### Minimum direct gap, surface energy, mean nearest-neighbour distance and ionisation energy of films with (110) faces

In this example we look at 10 films with (110) faces. For each of them the table gives the minimum direct gap, surface energy, mean nearest-neighbour distance and ionisation energy, all calculated with r2SCAN using VASP 6.6.1.

| crystal | crystal structure | film | minimum direct gap (eV) | surface energy (J/m²) | mean nearest-neighbour distance (Å) | ionisation energy (eV) |
|---|---|---|---|---|---|---|
| Na3BrCl2(110) | I4/mmm | 5.7 Å | 5.668 | 0.18 | 2.776 | 7.0 |
| SrMgSe2(110) | P4/mmm | 14.8 Å | 1.575 | 0.22 | 2.831 | 4.6 |
| Cs2NaInCl6(110) | Fm-3m | 11.1 Å | 3.571 | 0.24 | 2.752 | 7.1 |
| InCuTe2(110) | I-42d | 6.7 Å | 1.116 | 0.34 | 2.586 | 5.0 |
| MgTe(110) | rock salt | 12.5 Å | 1.064 | 0.53 | 2.827 | 5.0 |
| GaSb(110) | zinc blende | 8.6 Å | 1.251 | 0.56 | 2.644 | 4.7 |
| CdGeAs2(110) | I-42d | 6.4 Å | 0.701 | 0.59 | 2.454 | 5.3 |
| AlAs(110) | zinc blende | 6.1 Å | 0.834 | 0.92 | 2.436 | 5.6 |
| SiGeO4(110) | C222_1 | 14.9 Å | 4.969 | 1.14 | 1.638 | 8.6 |
| HfSnO4(110) | I4_1md | 9.7 Å | 3.030 | 1.52 | 2.008 | 8.2 |

Reading down the column, we find that the ionisation energy is highest for SiGeO4(110), at 8.6 eV, and lowest for SrMgSe2(110), at 4.6 eV. As a rule of thumb for this table, a higher ionisation energy mostly comes with a smaller mean nearest-neighbour distance, even if not every pair of crystals follows it. An exception can be found in Na3BrCl2(110) and InCuTe2(110). With 7.0 eV, Na3BrCl2(110) has a higher ionisation energy than InCuTe2(110) with 5.0 eV, yet its mean nearest-neighbour distance (2.776 Å) is larger than the mean nearest-neighbour distance of InCuTe2(110) (2.586 Å).